The table below lists the distance to the site's neighbours, change in volume per atom and density of states near the Fermi level of 8 point defects in crystals that contain carbon, calculated with PBEsol in VASP 6.6.1.

| crystal | crystal structure | defect | mean distance to neighbours (Å) | change in volume (%) | DOS within 0.4 eV of the Fermi level (states/eV per atom) |
|---|---|---|---|---|---|
| Hf2Ti2C3N | R-3m | 16.7% P | 2.5941 | 5.28 | 0.28 |
| Mg2Ag2CO | R3m | N-doped, −0.8% biaxial strain in the (0001) plane, cell of 24 atoms | 2.4693 | 2.29 | 0.27 |
| HfTa2C3 | I4/mmm | P-doped, cell of 30 atoms | 2.3999 | 2.90 | 0.31 |
| HfTi3C3N | R3m | 8.33% Pb | 2.3101 | 3.08 | 0.24 |
| Hf2TiCN2 | P-3m1 | Zr-doped, cell of 24 atoms | 2.2738 | 0.43 | 0.33 |
| Mo2C | Pbcn | 12.5% B | 2.1346 | 0.54 | 0.55 |
| Si5C | I-4m2 | B-doped, cell of 30 atoms | 2.1118 | 0.94 | 0.15 |
| Si4PbC5 | P3m1 | B-doped, cell of 30 atoms | 1.9641 | 1.14 | 0.11 |

The upper end of the change in volume per atom range was 5.28 %, for Hf2Ti2C3N with 16.7% P. The lower end was 0.43 %, for Zr-doped Hf2TiCN2. In most cases, the crystals with the larger distance to the site's neighbours also showed the larger change in volume per atom. Against the tendency, Zr-doped Hf2TiCN2 shows a larger distance to the site's neighbours than B-doped Si4PbC5 (2.2738 Å vs. 1.9641 Å), while its change in volume per atom is smaller (0.43 % vs. 1.14 %). Comparing N-doped Mg2Ag2CO with HfTi3C3N with 8.33% Pb gave one more exception. For N-doped Mg2Ag2CO, the distance to the site's neighbours was larger (2.4693 Å as opposed to 2.3101 Å), whereas the change in volume per atom was smaller (2.29 % as opposed to 3.08 %). A mean change in volume per atom of 2.92 % was found for the 4 crystals that contain hafnium, compared with 1.23 % for the remainder.